Below are 9 point defects in crystals that contain magnesium, each with its defect formation energy and maximum gap near the Fermi level as calculated with r2SCAN in VASP.

```
crystal	crystal structure	defect	defect formation energy (eV)	max. gap near the Fermi level (eV)
Mg5Zn2O7	C2/m	O vacancy (next to 4 Mg and 2 Zn), cell of 55 atoms	6.13	2.9
MgZn4O5	Cm	O vacancy (site 1 of 5), cell of 29 atoms	4.17	2.5
MgZn4Se4S	R3m	Se vacancy (site 1 of 4), cell of 29 atoms	3.98	1.8
NaMgF3	Pnma	O interstitial, cell of 41 atoms	3.22	4.4
Mg3Zn2O5	I4/mmm	Zn-on-Mg antisite (site 2 of 2), cell of 50 atoms	2.92	2.8
MgZnCdO3	P2_1/m	Zn-on-Mg antisite, cell of 24 atoms	2.88	1.3
MgCdSe2	R3m	Cd-on-Mg antisite, cell of 28 atoms	1.43	1.8
MgZn2CdO4	Pm	Li interstitial, cell of 33 atoms	-0.30	1.2
MgZn3O4	P3m1	Mg-on-Zn antisite (site 1 of 6), cell of 48 atoms	-2.55	1.7
```

The maximum gap near the Fermi level ranges from 1.2 eV for the Li interstitial in MgZn2CdO4 up to 4.4 eV for the O interstitial in NaMgF3. Crystals with a higher defect formation energy mostly have a larger maximum gap near the Fermi level too. Compare the O vacancy in MgZn4O5 and the O interstitial in NaMgF3. The defect formation energy of the O vacancy in MgZn4O5 is higher, 4.17 eV against 3.22 eV, but its maximum gap near the Fermi level is smaller: 2.5 eV against 4.4 eV. The same thing happens with the Se vacancy in MgZn4Se4S and the Zn-on-Mg antisite in Mg3Zn2O5. The defect formation energy of the Se vacancy in MgZn4Se4S is higher (3.98 eV against 2.92 eV), but its maximum gap near the Fermi level, 1.8 eV, is smaller than that of the Zn-on-Mg antisite in Mg3Zn2O5, which is 2.8 eV. If we group by whether the crystals contain cadmium, the 3 that do average 1.4 eV in maximum gap near the Fermi level, and the others 2.7 eV. The defect formation energy of the Zn-on-Mg antisite in Mg3Zn2O5 is 2.92 eV, that of the Zn-on-Mg antisite in MgZnCdO3 2.88 eV, close to each other. Yet the maximum gap near the Fermi level is 2.8 eV for the Zn-on-Mg antisite in Mg3Zn2O5 and 1.3 eV for the Zn-on-Mg antisite in MgZnCdO3.